The table lists elastic constant C12 and formation energy for 18 crystals that contain manganese. All values were calculated with PET-OMat-S in UPET.

| crystal | structure | C12 (GPa) | formation energy (eV/atom) |
|---|---|---|---|
| MnAl2 | P4/mmm | 3.6 | −0.218 |
| Cs2MnNiI6 | P-3m1 | 7.5 | −0.933 |
| CaMnPb | P4/nmm | 16.6 | −0.114 |
| MnPd4 | I4/mmm | 18.4 | −0.138 |
| MnZnTeSe | P3m1 | 44.7 | −0.247 |
| Mn6ZnAgC2 | P4/mmm | 46.9 | −0.013 |
| Mn6GaSn | P-6m2 | 61.9 | 0.054 |
| ScMn6Si3Sn3 | P-6m2 | 69.1 | −0.204 |
| Mn6AlAgC2 | P4/mmm | 75.0 | −0.098 |
| Nb5Mn5Si6 | P31m | 114.7 | −0.422 |
| Ta3Mn3Al2 | R3m | 117.1 | −0.136 |
| VMn5Co4 | P4/mmm | 125.3 | −0.074 |
| Mn2Ni5Pt | P4/mmm | 129.2 | −0.182 |
| MnFePd2 | I-4m2 | 145.0 | −0.081 |
| MnAlCoSi | F-43m | 145.2 | −0.452 |
| Mn3Ni5 | Im-3m | 162.4 | −0.034 |
| MnRh2Sn | Heusler | 164.4 | −0.425 |
| MnFe4CoPt2 | P-6m2 | 187.2 | 0.018 |

Mn6GaSn has the highest formation energy, at 0.054 eV/atom. Cs2MnNiI6 has the lowest, at −0.933 eV/atom. Is elastic constant C12 related to formation energy in this table? Not in any clear way. MnPd4 and Ta3Mn3Al2 have nearly the same formation energy: −0.138 eV/atom and −0.136 eV/atom. Their elastic constant C12 differs clearly: 18.4 GPa against 117.1 GPa. Split the table in two. The 3 crystals that contain nickel have a mean formation energy of −0.383 eV/atom. The rest have a mean of −0.170 eV/atom. A caveat: calculations of this kind cannot tell us if every crystal here can be made. Some are known only on paper.